All values in the table are calculated. They cover the density of states near the Fermi level, formation energy and maximum atomic spin moment of 12 crystals of space group P4/mmm that contain oxygen and come from PBEsol runs in VASP.

```
crystal    DOS within 0.2 eV of the Fermi level (states/eV per atom)  formation energy (eV/atom)  max. spin moment of an atom (μB)
ZrCo2PbO6                                                        0.5                      -1.577                               0.2
NaLaRu2O6                                                        0.7                      -1.788                               0.2
Sr2IrSnO6                                                        0.4                      -1.941                               0.3
Sr2VBiO6                                                         0.3                      -2.237                               0.8
La2VNiO6                                                         0.4                      -2.704                               0.9
Sr2ZrCrO6                                                        0.4                      -2.886                               1.8
SrFeCO2                                                          0.4                      -0.863                               2.0
TaFeGe2O6                                                        0.4                      -1.569                               2.2
Sr2MnNiO6                                                        0.8                      -1.995                               2.3
TaFeSn2O6                                                        0.3                      -1.761                               2.8
BaMnSO2                                                          0.6                      -1.572                               3.0
Zr2FePbO6                                                        0.4                      -2.115                               3.6
```

The formation energy ranges from -2.886 eV/atom for Sr2ZrCrO6 to -0.863 eV/atom for SrFeCO2. In this table there is no clear relation between formation energy and density of states near the Fermi level.